**Comparing crystals of space group Pmn2_1 by minimum optical phonon frequency, Debye temperature and mean nearest-neighbour distance**

In this example, UPET 0.3.1 and PET-OMAD-S were used to calculate the minimum optical phonon frequency, Debye temperature and mean nearest-neighbour distance for 8 crystals of space group Pmn2_1, and the results are collected in the table below. The mean atomic mass in the table is not a calculated result. It follows directly from the chemical formula.

| crystal | mean atomic mass (u) | min. optical phonon at Γ (cm⁻¹) | elastic Debye temperature (K) | mean nearest-neighbour distance (Å) |
|---|---|---|---|---|
| CuAg2Pb | 121.6 | 43.0 | 181 | 2.779 |
| PtIrSi2 | 110.9 | 58.8 | 357 | 2.401 |
| InPd2Bi | 134.2 | 61.8 | 197 | 2.765 |
| Hf2TiNbN4 | 69.2 | 92.9 | 546 | 2.172 |
| InHO2 | 37.0 | 101.2 | 509 | 1.432 |
| GaHO2 | 25.7 | 148.1 | 717 | 1.380 |
| ZrTiSi2 | 48.8 | 154.2 | 560 | 2.524 |
| AlHO2 | 15.0 | 275.7 | 1120 | 1.360 |

As a general pattern, the minimum optical phonon frequency tends to be higher where the Debye temperature is higher. Some crystals may not follow it. Looking closely, PtIrSi2 and InPd2Bi do not fit the pattern. The Debye temperature is 357 K for PtIrSi2 and 197 K for InPd2Bi, while the minimum optical phonon frequency is 58.8 cm⁻¹ for PtIrSi2 and 61.8 cm⁻¹ for InPd2Bi, so the minimum optical phonon frequency of PtIrSi2 is lower.